# Table of volume per atom, density and formation energy for crystals of space group P-6m2

The table below covers 12 crystals of space group P-6m2. Its columns give the volume per atom, density and formation energy. None of these values was measured. They come from PBE calculations in Quantum ESPRESSO. The mean atomic mass is listed for comparison. It is worked out from the formula alone.

```
crystal     volume per atom (Å³)  density (g/cm³)  mean atomic mass (u)  formation energy (eV/atom)
GaSb2P3                    25.68              4.4                 67.69                      0.2115
ScGaN2                     12.51              4.7                 35.67                     -0.9504
AlGa3                      18.35              5.3                 59.04                      0.0406
HfVAlC                     14.47              7.7                 67.11                     -0.5564
TiCo2Ag                    14.02              8.1                 68.40                      0.2002
FeCo3                      11.10              8.7                 58.16                      0.0468
TaNb4N5                    10.93              9.5                 62.26                     -1.1657
Ni2BiSb                    18.81              9.9                112.03                     -0.1324
ZrHfCN                     12.41              9.9                 73.93                     -1.2245
Ni6WMo                     11.97             11.0                 78.99                     -0.0473
Ni2HgPb                    18.46             11.8                131.29                      0.0768
CdAu2Ru2Ge                 16.43             13.2                130.19                      0.2743
```

CdAu2Ru2Ge has the highest density in the table, at 13.2 g/cm³. GaSb2P3 has the lowest density, at 4.4 g/cm³. Compare the density with the mean atomic mass. On the whole, a higher density comes with a higher mean atomic mass. The tendency does not always hold. For FeCo3 the density is 8.7 g/cm³, for GaSb2P3 it is 4.4 g/cm³. The mean atomic mass of FeCo3 is 58.16 u, which is lower than the 67.69 u of GaSb2P3. The crystal GaSb2P3 has heavier atoms than FeCo3, yet a lower density. The reason is space. Each atom in GaSb2P3 has a volume of 25.68 Å³, while in FeCo3 it is 11.10 Å³.